### Mean nearest-neighbour distance, minimum direct gap and electron affinity of films that contain cadmium

Here, 11 films that contain cadmium are listed with their mean nearest-neighbour distance, minimum direct gap and electron affinity. Each value was computed with PBE in VASP 6.6.1.

\begin{tabular}{lrrrrr}
\hline
crystal & crystal structure & film & mean nearest-neighbour distance (Å) & minimum direct gap (eV) & electron affinity (eV) \\
\hline
Zn4CdSe4S(100) & Imm2 & 4.1 Å & 2.3784 & 2.320 & 3.5 \\
Zn2CdSe3(11-20) & P3m1 & 4.2 Å & 2.4385 & 2.159 & 3.7 \\
Cd2TeSe(11-20) & P3m1 & 4.5 Å & 2.6553 & 2.148 & 3.6 \\
Cd3TeSeS(11-20) & P3m1 & 4.4 Å & 2.5800 & 1.981 & 3.7 \\
MgCdS2(001) & – & 10 Å, Cd at the surface & 2.6155 & 1.922 & 4.4 \\
ZnCdTeSe(11-20) & P3m1 & 6.5 Å & 2.5373 & 1.765 & 3.9 \\
ZnCd2Te2S(010) & Cm & 6.6 Å & 2.5125 & 1.641 & 3.9 \\
CdSe(10-10) & wurtzite & 7.6 Å & 2.6114 & 1.329 & 4.4 \\
CdSnO3(100) & C2/m & 5.8 Å & 2.1223 & 1.059 & 6.0 \\
ZnCdO2(010) & Pmc2\_1 & 6.1 Å & 1.9958 & 0.950 & 4.9 \\
Cd5Te3S2(110) & – & 12 Å, S at the surface & 2.6836 & 0.809 & 4.6 \\
\hline
\end{tabular}

The table spans values of the minimum direct gap from 0.809 eV to 2.320 eV. The top value is found for Zn4CdSe4S(100). The bottom value is found for Cd5Te3S2(110). In most cases, a larger minimum direct gap goes with a smaller electron affinity. Comparing MgCdS2(001) and ZnCd2Te2S(010) shows an exception. The minimum direct gap is larger for MgCdS2(001) (1.922 eV) than for ZnCd2Te2S(010) (1.641 eV). The electron affinity, however, is larger for MgCdS2(001) (4.4 eV) than for ZnCd2Te2S(010) (3.9 eV). I split the table into two groups. The 6 crystals that contain selenium have a mean minimum direct gap of 1.950 eV. For the rest, the mean is 1.276 eV.